**Summary of calculated lattice parameters a in crystals of the CsCl type**

We calculated the lattice parameters a of 12 crystals of the CsCl type with PBEsol+D4, using the unnamed code, and collect the results here. The column with the mean atomic mass needs no calculation, since it follows from the formula.

| crystal | a (Å) | mean atomic mass (u) |
|---|---|---|
| PbTe | 3.876 | 167 |
| HfPd | 3.277 | 142 |
| CsI | 4.455 | 130 |
| TlCl | 3.817 | 120 |
| InPd | 3.228 | 111 |
| LaSe | 3.624 | 109 |
| CaIn | 3.767 | 77 |
| TiPd | 3.122 | 77 |
| YCu | 3.400 | 76 |
| TiCo | 2.926 | 53 |
| TiNi | 2.958 | 53 |
| AlNi | 2.844 | 43 |

The lattice parameter a spans from 2.844 Å for AlNi to 4.455 Å for CsI. If you sort the crystals by lattice parameter a, the mean atomic mass mostly increases along with it, though a few crystals break the pattern. Compare CaIn and HfPd. The lattice parameter a is larger for CaIn (3.767 Å against 3.277 Å), but the mean atomic mass of CaIn is lower (77 u against 142 u), contrary to the trend. Averaged over the 3 crystals that contain titanium, the lattice parameter a is 3.002 Å. For the rest of the table it is 3.588 Å.